For 10 crystals that contain tellurium, we calculated the formation energy, Debye temperature, mean nearest-neighbour distance and Young's modulus with MACE-MPA-0+D3(BJ) in MACE, and the results are collected in the table below.

| crystal | structure | formation energy (eV/atom) | elastic Debye temperature (K) | mean nearest-neighbour distance (Å) | Young's modulus (GPa) |
|---|---|---|---|---|---|
| Cd4Hg4Te6SeS | Pmm2 | -0.2617 | 141.2 | 2.7176 | 33.3 |
| MgZnCdTe3 | P3m1 | -0.4987 | 172.7 | 2.7309 | 36.8 |
| Mg3Zn2CdTe6 | P3m1 | -0.5745 | 182.2 | 2.7252 | 37.9 |
| MgZnHgTe3 | Cm | -0.4142 | 167.8 | 2.7040 | 39.7 |
| K2LaLuTe4 | C2/m | -1.4104 | 177.5 | 3.1671 | 41.1 |
| Sb4Te4SeS | P2/m | -0.2147 | 180.6 | 2.9524 | 44.8 |
| ZnBeHgTe3 | Cm | -0.2321 | 194.3 | 2.5387 | 54.0 |
| Zn3In3As2PTe3 | Cm | -0.2871 | 220.1 | 2.5030 | 58.3 |
| NbCu3Te2S2 | Cmm2 | -0.3891 | 254.7 | 2.3958 | 65.5 |
| SnTeO4 | Cmmm | -1.4719 | 422.8 | 2.1107 | 155.3 |

The Debye temperature ranges from 141.2 K for Cd4Hg4Te6SeS to 422.8 K for SnTeO4. There is a clear tendency for the Young's modulus to be higher in crystals whose Debye temperature is higher. For Mg3Zn2CdTe6 and K2LaLuTe4, the trend does not hold: the Debye temperature is 182.2 K for Mg3Zn2CdTe6 and 177.5 K for K2LaLuTe4, whereas the Young's modulus is 37.9 GPa and 41.1 GPa, respectively, so the Young's modulus of Mg3Zn2CdTe6 is lower.